# Computed density, minimum optical phonon frequency and maximum zone-centre phonon frequency without LO shift of selected crystals of two elements

Calculated values of density, minimum optical phonon frequency and maximum zone-centre phonon frequency without LO shift for 16 crystals of two elements follow. Method: PET-OMat-S. Program: UPET.

```
crystal     structure  density (g/cm³)  min. optical phonon at Γ (cm⁻¹)  max. phonon at Γ, no LO shift (cm⁻¹)
RuW2            P-3m1             16.7                               88                                 180.2
Tl2Ru        I4_1/amd             11.3                              −27                                 192.1
Ti8Cr          I4/mmm              4.8                              −76                                 240.4
Ga6Mo           Fm-3m              7.1                               47                                 242.4
Ca2C     antifluorite              2.5                              227                                 277.1
FeNi7            C2/m              8.9                              143                                 296.8
NiSi2        fluorite              4.8                              293                                 300.1
CaLi2          I4/mmm              1.1                              162                                 307.1
Hg2O            Pn-3m              9.4                             −199                                 314.8
PdSi           P4/nmm              7.7                              124                                 328.7
LaSi2          P4_132              4.9                               50                                 407.9
Gd2O3           P-3m1              8.3                               98                                 459.0
Si3Ge          P2_1/m              3.1                               72                                 491.2
Ir5B4        P6_3/mmc             16.4                               52                                 549.9
Si3C              R3m              2.7                              154                                 717.5
Ta2O5            C2/m              5.6                               91                                 972.8
```

- Range of the maximum zone-centre phonon frequency without LO shift: from 180.2 cm⁻¹ for RuW2 to 972.8 cm⁻¹ for Ta2O5.
- No clear relation between the density and the maximum zone-centre phonon frequency without LO shift is seen in this table.
- Mean maximum zone-centre phonon frequency without LO shift: 582.2 cm⁻¹ for the 3 crystals that contain oxygen, 348.6 cm⁻¹ for the rest.
- The density of RuW2 and of Ir5B4 is almost equal, 16.7 g/cm³ against 16.4 g/cm³. The maximum zone-centre phonon frequency without LO shift is not: 180.2 cm⁻¹ against 549.9 cm⁻¹.

In the phonon table, a negative frequency stands for an imaginary one. Its presence means the structure is not stable in this form.